The following table gives calculated values of mean nearest-neighbour distance, formation energy and maximum atomic spin moment for 6 crystals that contain iridium. All calculations used r2SCAN and were run in the unnamed plane-wave code.

\begin{tabular}{lrrrr}
\hline
crystal & structure & mean nearest-neighbour distance (Å) & formation energy (eV/atom) & max. spin moment of an atom (μB) \\
\hline
Mn3AlIr4 & Im-3m & 2.61 & -0.58 & 3.624 \\
Ni2CuIr3 & P3m1 & 2.56 & 0.10 & 0.925 \\
MnCoIrSi & F-43m & 2.52 & -0.58 & 3.419 \\
Ba3IrO6 & C2/m & 2.15 & -2.22 & 1.387 \\
NbVIr2O8 & Immm & 1.97 & -1.85 & 0.984 \\
V3IrO8 & C2/m & 1.91 & -2.20 & 0.751 \\
\hline
\end{tabular}

The mean nearest-neighbour distance and the formation energy tend to rise together: where the mean nearest-neighbour distance is larger, the formation energy is usually higher too. The trend does not hold for every pair. Mn3AlIr4 has the larger mean nearest-neighbour distance (2.61 Å against 2.56 Å), yet its formation energy is lower than that of Ni2CuIr3 (-0.58 eV/atom against 0.10 eV/atom). The largest mean nearest-neighbour distance in the table belongs to Mn3AlIr4, with 2.61 Å. The smallest belongs to V3IrO8, with 1.91 Å.